Using r2SCAN+rVV10 as implemented in VASP 6.6.1, the distance to the site's neighbours and maximum gap near the Fermi level of 9 point defects in crystals that contain hafnium were calculated. The results are shown below.

```
crystal     crystal structure                      defect  mean distance to neighbours (Å)  max. gap near the Fermi level (eV)
Ba2ZrHfO6               Fm-3m                       25% V                           2.0056                                 1.3
HfS2                CdI2 type  Co-doped, cell of 27 atoms                           2.3559                                 1.2
HfSeS                      Cm                     16.7% N                           2.0416                                 1.2
ZrHfS4                  P-3m1   I-doped, cell of 24 atoms                           2.9613                                 1.2
HfSnS4                  P-3m1  Al-doped, cell of 24 atoms                           2.4518                                 1.1
Hf2TiS6                  C2/m  Bi-doped, cell of 36 atoms                           2.7367                                 1.0
HfSe2               CdI2 type  Mo-doped, cell of 27 atoms                           2.6250                                 0.5
ZrHf2Se4S2               P3m1  Sc-doped, cell of 36 atoms                           2.6337                                 0.5
HfTiS4                  P-3m1  Bi-doped, cell of 24 atoms                           2.9662                                 0.3
```

Of all entries, Bi-doped HfTiS4 has the smallest maximum gap near the Fermi level at 0.3 eV, and Ba2ZrHfO6 with 25% V the largest at 1.3 eV. As a rule, though with some exceptions, the crystals with the larger maximum gaps near the Fermi level have the smaller distances to the site's neighbours. Not every pair follows the pattern. For I-doped ZrHfS4 and Mo-doped HfSe2, the maximum gaps near the Fermi level are 1.2 eV and 0.5 eV, so I-doped ZrHfS4 has the larger maximum gap near the Fermi level, yet the distances to the site's neighbours are 2.9613 Å and 2.6250 Å, and the distance to the site's neighbours of I-doped ZrHfS4 is the larger one.